# Distance to the site's neighbours and density of states near the Fermi level across point defects in crystals that contain barium

Here we have 15 point defects in crystals that contain barium, and for each one the distance to the site's neighbours and density of states near the Fermi level were calculated with HSE06, using the unnamed code.

| crystal | crystal structure | defect | mean distance to neighbours (Å) | DOS within 0.4 eV of the Fermi level (states/eV per atom) |
|---|---|---|---|---|
| Ba3Al3Ga2 | P6_3/mmc | Li-doped, cell of 32 atoms | 2.694 | 0.4 |
| BaSi2 | CdI2 type | 16.7% Ta | 2.719 | 0.3 |
| BaMg2Ge2 | I4/mmm | Sn-doped, cell of 25 atoms | 2.837 | 0.3 |
| BaAg2Ge2 | I4/mmm | 25% Ga | 2.709 | 0.3 |
| BaGa6Ir | P4/mmm | La-doped, cell of 32 atoms | 3.420 | 0.3 |
| BaRuO3 | P6_3/mmc | Cl-doped, cell of 30 atoms | 2.325 | 0.3 |
| BaCu6As2 | P4/mmm | 25% Ge | 2.441 | 0.3 |
| Ba2IrO4 | I4/mmm | Al-doped, cell of 35 atoms | 1.968 | 0.2 |
| Ba5Ga5Sn | P-6m2 | As-doped, cell of 44 atoms | 3.413 | 0.2 |
| BaMgAgGe2 | I-4m2 | In-doped, cell of 45 atoms | 2.840 | 0.2 |
| Ba2MgGa7 | P-4m2 | Sn-doped, cell of 40 atoms | 2.785 | 0.2 |
| Ba6NO3F2 | C2/m | La-doped, cell of 36 atoms | 2.578 | 0.2 |
| Ba3TiTa2O9 | P-3m1 | N-doped, cell of 45 atoms | 1.975 | 0.2 |
| Ba2NaTa3O9 | P-3m1 | N-doped, cell of 30 atoms | 1.941 | 0.2 |
| Ba2Nb5O9 | P4/mmm | La-doped, cell of 32 atoms | 2.849 | 0.1 |

In this table the density of states near the Fermi level and the distance to the site's neighbours don't show any clear relation to each other. Of all the crystals here, the distance to the site's neighbours is largest for La-doped BaGa6Ir (3.420 Å) and smallest for N-doped Ba2NaTa3O9 (1.941 Å).